# Calculated band gap, density and formation energy of crystals that contain zinc

The table below lists the band gap, density and formation energy of 16 crystals that contain zinc, all calculated with r2SCAN in VASP 6.6.1.

| crystal | structure | band gap (eV) | density (g/cm³) | formation energy (eV/atom) |
|---|---|---|---|---|
| Hf2Zn | I4/mmm | 0.0 | 12.04 | -0.20 |
| La2Zn6Ge2Sn | Amm2 | 0.0 | 7.02 | -0.47 |
| HfZn3SnO7 | I4mm | 0.0 | 6.59 | -1.69 |
| Zn2SnO4 | Cmmm | 1.3 | 6.32 | -1.71 |
| Mg2ZnCd2Ni | F222 | 0.0 | 6.19 | -0.11 |
| ZnIn2SiO6 | P-6m2 | 0.0 | 6.00 | -1.91 |
| MgZnSn2O4 | Pmmm | 0.0 | 5.96 | -1.30 |
| ZnAlInO4 | Imma | 2.8 | 5.80 | -2.29 |
| ZnF2 | fluorite | 4.2 | 5.51 | -2.47 |
| MgZn7O8 | Cm | 1.5 | 5.33 | -1.82 |
| ZnSnAsP | Cc | 0.8 | 5.04 | -0.27 |
| Mg2Zn2CdO5 | Imm2 | 1.6 | 4.90 | -2.05 |
| ZnAg2SnS4 | Pmn2_1 | 0.8 | 4.78 | -0.49 |
| Mg3Zn2CdTe6 | Cm | 2.1 | 4.65 | -0.80 |
| ZnS | P6_3mc | 2.8 | 4.14 | -0.98 |
| Mg4Zn2CoNiF16 | P-1 | 2.0 | 4.05 | -3.15 |

Crystals with a larger band gap tend to have a lower density. Not every pair follows the trend. Compare ZnAlInO4 and ZnAg2SnS4: the band gap is 2.8 eV for ZnAlInO4 and 0.8 eV for ZnAg2SnS4, while the density is 5.80 g/cm³ and 4.78 g/cm³, so here the density is higher for the crystal whose band gap is larger. A further exception is ZnF2. Its band gap of 4.2 eV is larger than that of Mg4Zn2CoNiF16, which has 2.0 eV, but its density is higher, at 5.51 g/cm³ compared with 4.05 g/cm³.